# Computed effective electron mass and band gap: crystals that contain silicon

This page collects calculated effective electron mass and band gap for 10 crystals that contain silicon. The calculations were carried out in CP2K at the PBE level. Prior to these calculations, the structures were relaxed with r2SCAN. The mean atomic mass column is obtained from the formula alone, not from the calculations.

| crystal | mean atomic mass (u) | electron mass (mₑ) | band gap (eV) |
|---|---|---|---|
| Y2SiSnO7 (Cm) | 40 | 0.5 | 3.9 |
| Si2SnO6 (C222) | 30 | 0.6 | 3.5 |
| HfSiSn2O8 (Pmmm) | 48 | 0.3 | 1.6 |
| SiGeSnO6 (Cc) | 35 | 0.4 | 2.8 |
| HfSiO4 (Fmmm) | 45 | 0.8 | 4.3 |
| SnSiO4 (P2_1/c) | 35 | 0.2 | 2.0 |
| SnSiO4 (P2_1) | 35 | 0.6 | 3.2 |
| YScSi2O7 (C2/m) | 27 | 2.1 | 4.6 |
| SnSiO4 (Fmmm) | 35 | 0.5 | 2.4 |
| ZrSi2Ge4SnO16 (Cm) | 34 | 0.3 | 2.0 |

Crystals with a larger effective electron mass tend to have a larger band gap as well. SnSiO4 (P2_1) and Y2SiSnO7 go against this. Although the effective electron mass of SnSiO4 (P2_1) (0.6 mₑ) is larger than that of Y2SiSnO7 (0.5 mₑ), a smaller band gap is obtained for SnSiO4 (P2_1): 3.2 eV against 3.9 eV. These results do not indicate which of the crystals can be made. Some of them have so far existed only on paper.